Calculated outward shift of the neighbours, gap between filled and empty levels, maximum shift of a host atom and defect formation energy of hafnium vacancies

The table lists the outward shift of the neighbours, gap between filled and empty levels, maximum shift of a host atom and defect formation energy of 11 hafnium vacancies. All values were calculated with r2SCAN in the unnamed plane-wave code.

```
crystal     crystal structure                                                      defect  mean outward shift of neighbours (Å)  gap between filled and empty levels (eV)  max. shift of a host atom (Å)  defect formation energy (eV)
Hf2SeS3                     –  Hf vacancy (next to 5 S and 1 Se), sheet, cell of 35 atoms                                  -0.3                                      1.74                          2.116                           7.5
Hf2Te3S3                    –           Hf vacancy (7-fold site), sheet, cell of 31 atoms                                  -0.2                                      0.00                          1.072                           5.1
ZrHf2Te2S4                  –                         Hf vacancy, sheet, cell of 35 atoms                                   0.3                                      0.14                          0.923                           6.6
HfTiSe4                    Pc                                Hf vacancy, cell of 23 atoms                                   0.1                                      0.00                          0.799                           6.0
ScHfTaO6               P4_2nm                                Hf vacancy, cell of 35 atoms                                   0.2                                      0.69                          0.718                          17.8
BaSrHf2O6                Cmmm                                Hf vacancy, cell of 29 atoms                                   0.1                                      0.00                          0.495                          17.7
HfZn2SnO6                  R3                                Hf vacancy, cell of 39 atoms                                   0.1                                      0.00                          0.488                          17.1
Zr2HfSiO8                Cmmm                                Hf vacancy, cell of 47 atoms                                   0.2                                      0.30                          0.298                          15.7
Zr2HfTiO8                 I-4                                Hf vacancy, cell of 47 atoms                                   0.0                                      1.01                          0.244                          17.2
ZrHf3O8                  Pmm2                  Hf vacancy (site 2 of 2), cell of 23 atoms                                   0.1                                      0.70                          0.220                          17.1
Hf2SiSnO8               I-4m2                  Hf vacancy (4-fold site), cell of 23 atoms                                   0.1                                      0.00                          0.202                          18.5
```

Of all entries, the Hf vacancy in Hf2SiSnO8 shows the highest defect formation energy, 18.5 eV. At the other end is the Hf vacancy in Hf2Te3S3, with 5.1 eV. A higher defect formation energy usually goes with a smaller maximum shift of a host atom in this table. The Hf vacancy in ScHfTaO6 goes against this. Its defect formation energy is higher than that of the Hf vacancy in ZrHf3O8 (17.8 eV against 17.1 eV). Yet its maximum shift of a host atom is larger (0.718 Å against 0.220 Å).

The defects carry no charge. Atoms added or removed are exchanged with the pure elements.